The table gives calculated substitution energy, change in volume per atom and distance to the site's neighbours for 15 sulfur-doped crystals. The calculations were done in SevenNet 0.13.0 at the SevenNet-0 level.

| crystal | crystal structure | defect | substitution energy (eV) | change in volume (%) | mean distance to neighbours (Å) |
|---|---|---|---|---|---|
| Rb2Te | antifluorite | S-doped, cell of 24 atoms | 0.210 | −3.488 | 3.5181 |
| In3As2P | P3m1 | S-doped, cell of 24 atoms | −0.471 | 0.723 | 2.6702 |
| In2AsP | P-4m2 | S-doped, cell of 32 atoms | −0.516 | −0.408 | 2.6422 |
| Sn3N4 | P6_3/m | S-doped, cell of 28 atoms | −0.401 | −1.692 | 2.6333 |
| CdO | rock salt | S-doped, cell of 32 atoms | 1.646 | 2.783 | 2.5472 |
| ScInN2 | P2/m | S-doped, cell of 24 atoms | 1.228 | 5.496 | 2.5302 |
| Ga2AsP | R3m | S-doped, cell of 32 atoms | −0.431 | −0.708 | 2.4613 |
| ZrO2 | Pca2_1 | S-doped, cell of 24 atoms | 4.375 | 3.333 | 2.4605 |
| Hf2CN | P2/m | S-doped, cell of 24 atoms | 1.478 | 3.486 | 2.4583 |
| HfC | I4/mmm | S-doped, +0.5% biaxial strain in the (001) plane, cell of 32 atoms | −1.006 | 0.920 | 2.4562 |
| BaRuO3 | P6_3/mmc | S-doped, cell of 30 atoms | 2.285 | 4.155 | 2.3490 |
| Al2InN3 | Cm | S-doped, cell of 36 atoms | 1.657 | 3.078 | 2.3125 |
| Al2B3As5 | R3m | S-doped, cell of 30 atoms | 0.287 | 0.162 | 2.2345 |
| AlN | P6_3/mmc | S-doped, cell of 32 atoms | 3.042 | 5.342 | 2.2286 |
| CaCuF4 | I4/mcm | S-doped, cell of 24 atoms | 4.067 | 3.526 | 2.0874 |

The change in volume per atom ranges from −3.488 % for S-doped Rb2Te up to 5.496 % for S-doped ScInN2. Most of the time, the crystals whose change in volume per atom is larger are also the ones whose substitution energy is higher. This does not hold for S-doped ScInN2 and S-doped ZrO2, though: the change in volume per atom of S-doped ScInN2 is larger (5.496 % compared with 3.333 %), yet its substitution energy is lower than that of S-doped ZrO2 (1.228 eV compared with 4.375 eV). S-doped HfC compared with S-doped Rb2Te does not follow the tendency either. With 0.920 % against −3.488 %, S-doped HfC has the larger change in volume per atom, yet S-doped HfC has a substitution energy of −1.006 eV, which is lower than the 0.210 eV we got for S-doped Rb2Te. If we only looked at the change in volume per atom, S-doped Hf2CN and S-doped CaCuF4 would seem alike (3.486 % and 3.526 %), but the substitution energy separates them clearly (1.478 eV against 4.067 eV). For the 4 crystals in the table that contain arsenic, the mean change in volume per atom comes to −0.058 %. For all the others it is 2.449 %. The defect energies are for neutral defects, where atoms are exchanged with the pure elements.